For 10 crystals that contain indium, the basal-plane product of resistivity and mean free path and volume per atom were computed with r2SCAN, using the unnamed code. The results are given in the table. Keep in mind that the mean atomic mass is taken from the formula and is not an outcome of the calculations.

| crystal | structure | basal-plane product of resistivity and mean free path (×10⁻¹⁶ Ω m²) | volume per atom (Å³) | mean atomic mass (u) |
|---|---|---|---|---|
| In2Au2SnSb | P-4m2 | 13.5 | 24.9 | 144.01 |
| InAg2Sn | P4/mmm | 9.0 | 21.1 | 112.32 |
| InNi2Au | P4/mmm | 26.5 | 14.4 | 107.29 |
| InCuSn2 | P-6m2 | 9.3 | 23.6 | 103.95 |
| In4NiCu | P4/mmm | 9.6 | 20.1 | 96.92 |
| In2Ni3Sn | P6/mmm | 17.4 | 17.0 | 87.40 |
| In2Ni3Sn | P-6m2 | 22.3 | 17.0 | 87.40 |
| In2Ni3Pd | P-6m2 | 10.7 | 16.1 | 85.36 |
| InCu2 | P4/nmm | 6.6 | 15.5 | 80.64 |
| In2AsN | R3m | 49.8 | 21.5 | 79.64 |

Knowing the mean atomic mass of a crystal in this table tells you little about its basal-plane product of resistivity and mean free path. With mean atomic masses of 80.64 u and 79.64 u, InCu2 and In2AsN are hardly different in this respect. Their basal-plane products of resistivity and mean free path, 6.6 ×10⁻¹⁶ Ω m² and 49.8 ×10⁻¹⁶ Ω m², are clearly apart.